We calculate the band gaps of 11 crystals that contain oxygen with RPBE, running Quantum ESPRESSO, and collect the results in this table. A prior relaxation with PBE provides the crystal structures for these calculations. The mean atomic mass does not come from the calculations. It follows directly from the formula.

| crystal | structure | band gap (eV) | mean atomic mass (u) |
|---|---|---|---|
| SiO2 | P6_222 | 5.7 | 20.03 |
| ZrSi3O8 | C2/m | 3.1 | 25.29 |
| Ga2O3 | C2/m | 2.2 | 37.49 |
| LaPO4 | Cmcm | 3.9 | 38.98 |
| MgMnRh4O8 | F-43m | 0.8 | 44.21 |
| ScTaO4 | P2/c | 4.1 | 48.32 |
| WO3 | P-42_1m | 1.3 | 57.96 |
| HfZnO3 | R3c | 3.6 | 58.37 |
| La2LuScO6 | Cm | 3.5 | 59.37 |
| Ge2As2O | Cmc2_1 | 0.8 | 62.22 |
| La2LuYO6 | Cm | 4.2 | 63.77 |

Knowing the band gap of a crystal here tells little about its mean atomic mass.